Computed formation energy, lattice parameter a and density of states near the Fermi level for crystals of space group I-4m2 that contain nickel

Using PBE as implemented in Quantum ESPRESSO, we obtain the formation energy, lattice parameter a and density of states near the Fermi level of 11 crystals of space group I-4m2 that contain nickel, shown in the table.

| crystal | formation energy (eV/atom) | a (Å) | DOS within 0.2 eV of the Fermi level (states/eV per atom) |
|---|---|---|---|
| BaCoNiAs2 | -0.595 | 4.02 | 0.915 |
| NbAl2Ni | -0.270 | 3.80 | 0.866 |
| Fe2CoNi | -0.017 | 3.52 | 0.785 |
| TaAl2Ni | -0.220 | 3.81 | 0.781 |
| ZrNiMoSi2 | -0.486 | 3.81 | 0.747 |
| ZrNiPtSi2 | -0.846 | 3.86 | 0.688 |
| BaNiCuAs2 | -0.566 | 4.20 | 0.593 |
| RbFeNiAs2 | -0.336 | 3.82 | 0.511 |
| ZrNiRuSi2 | -0.788 | 3.84 | 0.496 |
| NbNiSi2 | -0.400 | 3.56 | 0.408 |
| Li2NiAuO4 | -0.919 | 4.31 | 0.286 |

Of all crystals listed, Li2NiAuO4 shows the largest lattice parameter a, at 4.31 Å, while Fe2CoNi shows the smallest, at 3.52 Å. In most cases, the crystal with the larger lattice parameter a has the lower formation energy. Compared with NbNiSi2, TaAl2Ni has a larger lattice parameter a (3.81 Å against 3.56 Å) but a higher formation energy (-0.220 eV/atom against -0.400 eV/atom), contrary to the trend.